### Calculated effective electron mass and minimum direct gap for crystals of two elements

For 11 crystals of two elements, effective electron mass and minimum direct gap were computed at the PBEsol+SOC level with Elk, as listed below. Structures were relaxed beforehand with PBEsol.

```json
[
  {"crystal": "TiC (zinc blende)", "electron mass (mₑ)": 0.51, "minimum direct gap (eV)": 0.33},
  {"crystal": "NaCl (rock salt)", "electron mass (mₑ)": 0.39, "minimum direct gap (eV)": 4.98},
  {"crystal": "Li2Se (antifluorite)", "electron mass (mₑ)": 0.37, "minimum direct gap (eV)": 3.23},
  {"crystal": "RbCl (CsCl type)", "electron mass (mₑ)": 0.36, "minimum direct gap (eV)": 4.98},
  {"crystal": "K2Se (antifluorite)", "electron mass (mₑ)": 0.32, "minimum direct gap (eV)": 2.16},
  {"crystal": "Rb2Se (antifluorite)", "electron mass (mₑ)": 0.31, "minimum direct gap (eV)": 2.07},
  {"crystal": "NaBr (rock salt)", "electron mass (mₑ)": 0.31, "minimum direct gap (eV)": 3.91},
  {"crystal": "SiC (zinc blende)", "electron mass (mₑ)": 0.29, "minimum direct gap (eV)": 4.45},
  {"crystal": "NaI (rock salt)", "electron mass (mₑ)": 0.25, "minimum direct gap (eV)": 3.26},
  {"crystal": "Na2Se (antifluorite)", "electron mass (mₑ)": 0.22, "minimum direct gap (eV)": 1.87},
  {"crystal": "SnC (zinc blende)", "electron mass (mₑ)": 0.08, "minimum direct gap (eV)": 0.76}
]
```

In this set, effective electron mass shows no clear dependence on minimum direct gap. The effective electron mass is largest for TiC at 0.51 mₑ and smallest for SnC at 0.08 mₑ.